Table of Fermi velocity and density of states near the Fermi level for crystals of space group R-3m

This table holds calculated Fermi velocity and density of states near the Fermi level for 7 crystals of space group R-3m. The method is LDA, the program FLEUR MaX-R8.1. The mean atomic mass follows directly from each formula.

| crystal | mean Fermi velocity (×10⁵ m/s) | mean atomic mass (u) | DOS within 0.2 eV of the Fermi level (states/eV per atom) |
|---|---|---|---|
| LiZn | 10.13 | 36.16 | 0.31 |
| Fe2CO | 1.94 | 34.92 | 0.95 |
| NiPd | 2.93 | 82.56 | 1.62 |
| V2CO | 4.15 | 32.47 | 0.52 |
| Au2ICl | 4.57 | 139.07 | 0.41 |
| Hf2CN | 9.09 | 95.75 | 0.22 |
| NiRu | 3.86 | 79.88 | 1.26 |

Crystals with a higher density of states near the Fermi level mostly have a lower Fermi velocity. Against this tendency, LiZn has a higher density of states near the Fermi level than Hf2CN (0.31 states/eV per atom against 0.22 states/eV per atom) and yet a higher Fermi velocity (10.13 ×10⁵ m/s against 9.09 ×10⁵ m/s). The Fermi velocity ranges from 1.94 ×10⁵ m/s for Fe2CO to 10.13 ×10⁵ m/s for LiZn.